Table of minimum optical phonon frequency, density, elastic constant C11 and Poisson's ratio for crystals of space group I-4 that contain oxygen

Using MACE with MACE-MPA-0, we computed the minimum optical phonon frequency, density, elastic constant C11 and Poisson's ratio of 15 crystals of space group I-4 that contain oxygen. The results are listed in the table.

| crystal | min. optical phonon at Γ (cm⁻¹) | density (g/cm³) | C11 (GPa) | Poisson's ratio |
|---|---|---|---|---|
| Cd4SiGeO8 | 55 | 5.47 | 108 | 0.41 |
| Cu4SiGeO8 | 76 | 4.79 | 131 | 0.41 |
| HfZn4SiO8 | 72 | 5.47 | 120 | 0.38 |
| AgGeBO4 | 76 | 4.86 | 179 | 0.35 |
| Zn4SiGeO8 | 93 | 4.75 | 153 | 0.35 |
| HfGe2SnO8 | 118 | 7.42 | 389 | 0.34 |
| RbLaAu4O8 | 86 | 8.94 | 116 | 0.33 |
| Ga2CdO4 | 95 | 4.97 | 104 | 0.33 |
| ScTaGe2O8 | 131 | 6.68 | 400 | 0.33 |
| LiCdPO4 | 132 | 3.68 | 86 | 0.32 |
| LiAgB2O4 | 130 | 4.70 | 301 | 0.32 |
| Hf2SiGeO8 | 131 | 7.90 | 411 | 0.31 |
| Mg4SiGeO8 | 113 | 3.18 | 121 | 0.30 |
| AlPO4 | 106 | 2.06 | 75 | 0.12 |
| BeSO4 | 169 | 2.35 | 79 | 0.11 |

Splitting the table into the 8 crystals that contain germanium and the rest gave a mean Poisson's ratio of 0.35 for the first group and 0.27 for the second. When the crystals were compared, those with a higher Poisson's ratio mostly had a lower minimum optical phonon frequency. ScTaGe2O8 and AlPO4 went against this. With 0.33, ScTaGe2O8 had a higher Poisson's ratio than AlPO4, which had 0.12. Even so, the minimum optical phonon frequency of ScTaGe2O8, 131 cm⁻¹, was higher than that of AlPO4, 106 cm⁻¹. Whether each of these crystals can be made was not shown by these calculations, and a few of them exist only on paper.